Here you will find calculated values of the density, band gap and density of states near the Fermi level for 19 crystals that contain strontium. The calculations were done with PW91 in SIESTA 5.4.2.

| crystal | density (g/cm³) | band gap (eV) | DOS within 0.2 eV of the Fermi level (states/eV per atom) |
|---|---|---|---|
| Sr2TiRuS6 (I4/m) | 4.14 | 0.0 | 0.29 |
| SrCd2Si2 (P-3m1) | 4.75 | 0.0 | 0.70 |
| SrAl4 (I4/mmm) | 2.88 | 0.0 | 0.25 |
| Sr2TiMoS6 (I4/m) | 3.96 | 0.0 | 0.44 |
| SrMoO3 (cubic perovskite) | 6.00 | 0.0 | 0.38 |
| SrSi2Pb2 (P-3m1) | 6.25 | 0.0 | 0.27 |
| SrAl2Si2 (P-3m1) | 2.87 | 0.0 | 0.13 |
| SrAl2 (cubic Laves) | 3.30 | 0.0 | 0.52 |
| Sr2ZrNbO6 (P4/mmm) | 5.40 | 0.0 | 0.23 |
| Sr2MnFeO6 (P4/mmm) | 5.52 | 0.0 | 0.21 |
| SrSi2Ge2 (P-3m1) | 4.05 | 0.0 | 0.22 |
| Sr2TaBiO6 (P4/mmm) | 6.93 | 0.0 | 0.09 |
| Sr2TiNbO6 (P4/mmm) | 5.33 | 0.0 | 0.20 |
| Sr2HfNbO6 (I4/m) | 6.57 | 0.0 | 0.26 |
| SrSc2PbO6 (P4/mmm) | 5.62 | 0.0 | 0.95 |
| Sr2NbRuO6 (P4/mmm) | 5.94 | 0.0 | 0.25 |
| Sr2CaN2 (I4/mmm) | 3.60 | 0.0 | 0.64 |
| SrAl2PbO6 (P4/mmm) | 6.58 | 0.0 | 0.71 |
| Sr3In (Fm-3m) | 3.98 | 0.0 | 0.71 |

In this table, the density of states near the Fermi level and the density show no clear relation to each other. Some of these crystals exist only on paper, and calculations of this kind do not show which of them can be made.